## Computed band gaps for crystals that contain gallium

For 10 crystals that contain gallium, the band gaps were computed with SCAN in VASP, and the results appear in the table. The atomic positions and cells came from an earlier relaxation with r2SCAN. No calculation was needed for the mean atomic mass, which followed from each formula.

| crystal | structure | band gap (eV) | mean atomic mass (u) |
|---|---|---|---|
| GaIrRe6 | P4/mmm | 0.000 | 172.40 |
| Ga3Te2S | P-3m1 | 0.000 | 82.74 |
| Ga3In2As4P | R3m | 0.168 | 76.95 |
| Al2GaIn5Sb2P6 | Fmm2 | 0.563 | 70.45 |
| Al3GaSb2As2 | Pm | 0.284 | 68.00 |
| Ga2AsP | Pm | 1.359 | 61.34 |
| AgGaS2 | I4/mcm | 0.257 | 60.43 |
| LaGaO3 | R-3c | 4.283 | 51.33 |
| Y2Sc2GaN5 | C2/m | 0.933 | 40.75 |
| Al2GaPN2 | Cm | 0.496 | 30.45 |

Where the band gap was larger, the mean atomic mass was usually lower. The tendency did not hold for Al2GaIn5Sb2P6 and AgGaS2. Although Al2GaIn5Sb2P6 had the larger band gap, 0.563 eV against 0.257 eV, its mean atomic mass was higher (70.45 u against 60.43 u).